### Table of minimum direct gap, density and mean nearest-neighbour distance for crystals of space group Pmn2_1

Here we look at 13 crystals of space group Pmn2_1. The table shows their minimum direct gap, density and mean nearest-neighbour distance. We calculated these values with PBE, using GPAW 26.7.0. One column is different from the others. The mean atomic mass comes from the formula, not from the calculations.

| crystal | minimum direct gap (eV) | density (g/cm³) | mean nearest-neighbour distance (Å) | mean atomic mass (u) |
|---|---|---|---|---|
| SiGe2 | 0.6 | 4.2 | 2.4375 | 58 |
| RuTeSe | 0.8 | 8.1 | 2.5489 | 103 |
| BaSrF4 | 6.9 | 4.8 | 2.5330 | 50 |
| Ga2SeS | 1.5 | 4.0 | 2.3970 | 63 |
| ZnGeO2 | 2.0 | 5.1 | 1.9218 | 43 |
| RuAsP | 0.9 | 7.2 | 2.3622 | 69 |
| FeTeSe | 0.6 | 7.7 | 2.4521 | 87 |
| GaAlP2 | 1.7 | 3.1 | 2.3877 | 40 |
| In2SeS | 1.5 | 5.2 | 2.5845 | 85 |
| NbVS5 | 0.7 | 2.3 | 2.1968 | 43 |
| Li2CdSnS4 | 1.9 | 3.3 | 2.4428 | 47 |
| Al2AsP | 1.4 | 3.0 | 2.4090 | 40 |
| HfNF | 2.8 | 8.4 | 2.1216 | 70 |

Which crystal has the highest density? The answer is HfNF, with 8.4 g/cm³. The lowest density is found for NbVS5, with 2.3 g/cm³. The mean atomic mass and the density tend to move together. Where the mean atomic mass is higher, the density is usually higher too. A few crystals may not follow this. The trend has exceptions, and Ga2SeS and ZnGeO2 are one example. Ga2SeS has a higher mean atomic mass than ZnGeO2 (63 u versus 43 u). Still, the density of Ga2SeS is lower (4.0 g/cm³ versus 5.1 g/cm³). Why is Ga2SeS less dense than ZnGeO2? Its atoms are heavier, so that is not the answer. The answer is space. Each atom of Ga2SeS has 25.8 Å³, while each atom of ZnGeO2 has 13.7 Å³. Density is mean atomic mass over volume per atom, and here the volume wins. Now split the table into two groups. 4 crystals contain sulfur. Their mean density is 3.7 g/cm³. The remaining crystals have a mean density of 5.7 g/cm³.